Here we collect 15 crystals with the zinc-blende structure. For each one the table gives the density and lattice parameter a, calculated with optB88-vdW using CP2K 2026.2.

| crystal | density (g/cm³) | a (Å) |
|---|---|---|
| SnO | 5.23 | 5.5499 |
| NbN | 6.49 | 4.7828 |
| HgTe | 7.22 | 6.7084 |
| InSb | 5.31 | 6.6646 |
| TaGe | 8.37 | 5.8591 |
| GaSb | 5.21 | 6.2514 |
| FeN | 6.12 | 4.2332 |
| GaN | 5.84 | 4.5668 |
| GeS | 3.02 | 6.1295 |
| InP | 4.53 | 5.9804 |
| GaP | 3.97 | 5.5229 |
| SiC | 3.18 | 4.3772 |
| ZrN | 5.65 | 4.9823 |
| ZnSe | 5.03 | 5.7553 |
| AlP | 2.31 | 5.5032 |

HgTe comes out on top in lattice parameter a, at 6.7084 Å, while FeN sits at the bottom with 4.2332 Å. Sorting by lattice parameter a does not bring any clear order into density for this set. The lattice parameter a of SnO (5.5499 Å) is very close to that of AlP (5.5032 Å). Their density, 5.23 g/cm³ and 2.31 g/cm³, is clearly different. Taking only the 4 crystals that contain nitrogen, the mean lattice parameter a comes to 4.6413 Å. The rest of the table gives 5.8456 Å. Replacing one element by the next heavier member of its group raises the lattice parameter a at each step: AlP 5.5032 Å, GaP 5.5229 Å, InP 5.9804 Å.